# The net spin moment per atom and formation energy of crystals that contain copper

Calculations with PBE in VASP supplied the net spin moment per atom and formation energy of the 9 crystals that contain copper shown in the table. Mean atomic masses in the table follow from the formulas and are not outputs of the calculations.

| crystal | structure | net moment per atom (μB) | formation energy (eV/atom) | mean atomic mass (u) |
|---|---|---|---|---|
| Nb5Ni4Cu4 | I4/m | 0.000 | 0.07 | 73.35 |
| Cr3Cu4Pd5 | Pmmn | 0.000 | -0.01 | 78.52 |
| Ti8NiCu3 | P4/mmm | 0.000 | -0.16 | 52.69 |
| NiCu2S3 | P-6m2 | 0.055 | -0.18 | 46.99 |
| CdCuSeSO8 | Cm | 0.083 | -0.94 | 34.58 |
| CsLiCuF4 | P4/mmm | 0.143 | -2.19 | 39.91 |
| Ti4AlCuSe8 | F-43m | 0.167 | -0.98 | 65.27 |
| Fe2Cu2SbAs | P4mm | 0.754 | 0.00 | 72.58 |
| Fe2NiCu | P4/mmm | 1.493 | 0.04 | 58.48 |

The mean atomic mass and the formation energy tend to rise together in this table. One departure from the trend concerns Cr3Cu4Pd5 and Fe2NiCu. The mean atomic mass is 78.52 u for Cr3Cu4Pd5 and 58.48 u for Fe2NiCu, while the formation energy is -0.01 eV/atom and 0.04 eV/atom respectively, so the formation energy of Cr3Cu4Pd5 is lower. The 4 crystals that contain nickel have a mean formation energy of -0.06 eV/atom. For the others, the mean is -0.82 eV/atom.